Calculated distance to the site's neighbours and change in volume per atom of oxygen-doped crystals

For 12 oxygen-doped crystals, the distance to the site's neighbours and change in volume per atom were computed at the CHGNet 0.3.0 level with the chgnet package. The results are collected in the table.

| crystal | crystal structure | defect | mean distance to neighbours (Å) | change in volume (%) |
|---|---|---|---|---|
| ZrN | rock salt | O-doped, cell of 32 atoms | 2.353 | −0.10 |
| Al3Ga2InN6 | Cm | O-doped, cell of 36 atoms | 2.085 | 0.15 |
| B6PN5 | R3 | O-doped, cell of 48 atoms | 1.736 | 4.02 |
| ZrHfTiN3 | Imm2 | O-doped, cell of 30 atoms | 2.312 | 0.15 |
| Cs3BrCl2 | P-3m1 | O-doped, cell of 24 atoms | 3.178 | −4.81 |
| SiC | Pm | O-doped, cell of 24 atoms | 2.188 | 6.51 |
| MgGeN2 | P3m1 | O-doped, +1.6% biaxial strain in the (0001) plane, cell of 36 atoms | 1.853 | −0.14 |
| GaN | wurtzite | O-doped, cell of 36 atoms | 2.056 | 0.72 |
| Si2GeN4 | Pm | O-doped, cell of 28 atoms | 1.854 | −0.08 |
| Si3N4 | P6_3/m | O-doped, cell of 28 atoms | 1.821 | −0.04 |
| AlAs | wurtzite | O-doped, cell of 48 atoms | 1.992 | −2.98 |
| AlBN2 | P-4m2 | O-doped, cell of 32 atoms | 1.918 | 1.24 |

The values in the table give no indication of a clear link between the distance to the site's neighbours and the change in volume per atom. Among the crystals listed, O-doped SiC has the largest change in volume per atom, at 6.51 %, and O-doped Cs3BrCl2 the smallest, at −4.81 %.